CP2K 2026.2 calculations with revPBE+D3(BJ) give the band gap, volume per atom and density listed here for 17 crystals that contain oxygen.

| crystal | structure | band gap (eV) | volume per atom (Å³) | density (g/cm³) |
|---|---|---|---|---|
| Ba3Ca3InBiO2 | P-4m2 | 0.000 | 28.13 | 5.24 |
| Sr3PbO | Pm-3m | 0.000 | 27.26 | 5.92 |
| BaCa2PbO | P4/mmm | 0.000 | 26.62 | 5.50 |
| RbKO | P4/nmm | 1.536 | 24.75 | 3.14 |
| CsNaI2O8 | R-3m | 1.892 | 19.40 | 3.84 |
| BaSeO4 | F-43m | 3.306 | 19.18 | 4.04 |
| SiGeO4 | P6_3mc | 4.050 | 19.11 | 2.39 |
| Ag2O | Pn-3m | 0.000 | 17.99 | 7.13 |
| Pb2CO2 | I-4m2 | 0.000 | 16.69 | 9.12 |
| KSrCO3F | P-6m2 | 4.413 | 16.61 | 2.94 |
| Sn2CO2 | I-4m2 | 0.225 | 14.59 | 6.41 |
| Ge3SnO8 | C222 | 1.369 | 11.59 | 5.55 |
| Mg2GeSnO6 | R3 | 3.006 | 10.74 | 5.19 |
| MgO2 | R-3m | 2.450 | 10.34 | 3.01 |
| MgGeO3 | R-3 | 3.699 | 9.97 | 4.83 |
| Si2GeSnO8 | Pmmm | 2.056 | 9.40 | 5.53 |
| AlGaO3 | R3c | 3.832 | 9.17 | 5.24 |

- Crystals with a larger band gap mostly have a lower density.
- AlGaO3 does not fit this trend. Its band gap is larger than that of RbKO (3.832 eV against 1.536 eV), yet its density is higher (5.24 g/cm³ against 3.14 g/cm³).
- Among the 3 crystals that contain lead, the mean band gap is 0.000 eV. Among the others it is 2.274 eV.